## Volume per atom and lattice parameter c of crystals of space group I4/mcm that contain cobalt

The table we put together listed the volume per atom and lattice parameter c of 7 crystals of space group I4/mcm that contain cobalt, all calculated with MACE-MPA-0 in MACE.

```
crystal  volume per atom (Å³)  c (Å)
CoSn2                  18.568   5.51
Co2Pd                  13.687   5.11
Ta2Co                  15.622   5.02
Co2Ir                  13.460   5.00
Co2Ru                  12.837   4.90
Co2Cu                  12.019   4.56
Co2B                    8.627   4.23
```

As a tendency rather than a strict rule, the crystals with the larger volumes per atom also had the larger lattice parameters c. Take Ta2Co and Co2Pd. Ta2Co had a larger volume per atom (15.622 Å³ vs. 13.687 Å³) but a smaller lattice parameter c (5.02 Å vs. 5.11 Å), which went against the trend. CoSn2 stood out with the largest lattice parameter c of the set, 5.51 Å, and Co2B with the smallest lattice parameter c, 4.23 Å.